### Calculated net spin moment per atom and surface energy of films with (001) faces

This table holds net spin moment per atom and surface energy for 9 films with (001) faces. The calculations used PBEsol as implemented in FLEUR MaX-R8.1.

| crystal | crystal structure | film | net moment per atom (μB) | surface energy (J/m²) |
|---|---|---|---|---|
| CoO(001) | rock salt | 12.5 Å | 1.47 | 0.56 |
| CoNi4(001) | C2/m | 15.7 Å | 0.86 | 2.77 |
| Co2Cu(001) | P2/m | 18.2 Å | 1.10 | 1.98 |
| GdNbO4(001) | I4_1/a | 11.0 Å | 1.17 | 0.86 |
| CoCu2(001) | I4/mmm | 22.0 Å | 0.54 | 1.89 |
| ErP(001) | rock salt | 5.6 Å | 1.40 | 0.85 |
| MnO(001) | rock salt | 4.3 Å | 2.38 | 0.61 |
| CrSb2(001) | Pnnm | 7.9 Å | 1.04 | 0.99 |
| Ni(001) | fcc | 3.5 Å | 0.70 | 2.61 |

The largest net spin moment per atom is found for MnO(001) (2.38 μB), the smallest net spin moment per atom for CoCu2(001) (0.54 μB). Crystals with a larger net spin moment per atom mostly have a lower surface energy. Compare CoNi4(001) and CoCu2(001). CoNi4(001) has a larger net spin moment per atom (0.86 μB, against 0.54 μB for CoCu2(001)), but a higher surface energy (2.77 J/m², against 1.89 J/m²). The 3 crystals that contain oxygen have a mean net spin moment per atom of 1.67 μB. For the others, the mean is 0.94 μB.